Oxygen interstitials compared by density of states near the Fermi level and defect formation energy

Using CP2K 2026.2 with PBE, density of states near the Fermi level and defect formation energy were calculated for 8 oxygen interstitials. The table gives the results.

| crystal | crystal structure | defect | DOS within 0.4 eV of the Fermi level (states/eV per atom) | defect formation energy (eV) |
|---|---|---|---|---|
| RuO2 | P4_2/mnm | O interstitial, cell of 25 atoms | 0.65 | 4.643 |
| RhPb2 | I4/mcm | O interstitial, cell of 25 atoms | 0.55 | -0.440 |
| Ti2C | Fd-3m | O interstitial, cell of 25 atoms | 0.52 | -5.751 |
| Ni3PdSi4 | P2_1/m | O interstitial, cell of 33 atoms | 0.32 | 0.785 |
| Zn11Cd | Pmm2 | O interstitial, cell of 25 atoms | 0.25 | -1.851 |
| CoNiSi4 | I4_1/amd | O interstitial, cell of 25 atoms | 0.20 | -0.431 |
| CaHfAs2 | R-3m | O interstitial, −0.5% biaxial strain in the (0001) plane, cell of 29 atoms | 0.18 | -1.803 |
| HfC | I4/mmm | O interstitial, −0.8% biaxial strain in the (001) plane, cell of 33 atoms | 0.13 | 1.156 |

Between the O interstitial in Ti2C (-5.751 eV) and the O interstitial in RuO2 (4.643 eV) lies the whole spread of defect formation energy in this table. The density of states near the Fermi level and the defect formation energy do not follow each other in any clear way here.

Neutral defects only. Atoms are exchanged with the pure elements in computing the energies.